Below you will find maximum shift of a host atom and outward shift of the neighbours of 7 point defects in crystals that contain aluminium. The numbers come from GFN1-xTB calculations run in tblite.

| crystal | crystal structure | defect | max. shift of a host atom (Å) | mean outward shift of neighbours (Å) |
|---|---|---|---|---|
| Al2Ga4As3P3 | P3m1 | P-on-As antisite (site 3 of 3), cell of 36 atoms | 0.04 | −0.043 |
| Al4AsP3 | P-43m | As-on-P antisite, cell of 32 atoms | 0.05 | 0.054 |
| GaAlP2 | R3m | Al-on-Ga antisite, cell of 28 atoms | 0.06 | −0.062 |
| GaAl3As4 | Amm2 | Al-on-Ga antisite, cell of 64 atoms | 0.07 | −0.069 |
| Al4GaP5 | Imm2 | P-on-Al antisite (site 2 of 2), cell of 30 atoms | 0.31 | 0.046 |
| Al2AsP | R3m | P-on-Al antisite (next to 3 As and 1 P), cell of 64 atoms | 0.50 | 0.134 |
| AlGa2As3 | P3m1 | Al-on-As antisite (next to 4 Ga), cell of 24 atoms | 0.56 | −0.045 |

Of all the crystals listed, the Al-on-As antisite in AlGa2As3 has the largest maximum shift of a host atom (0.56 Å) and the P-on-As antisite in Al2Ga4As3P3 the smallest (0.04 Å). There is no obvious pattern connecting maximum shift of a host atom with outward shift of the neighbours in the table.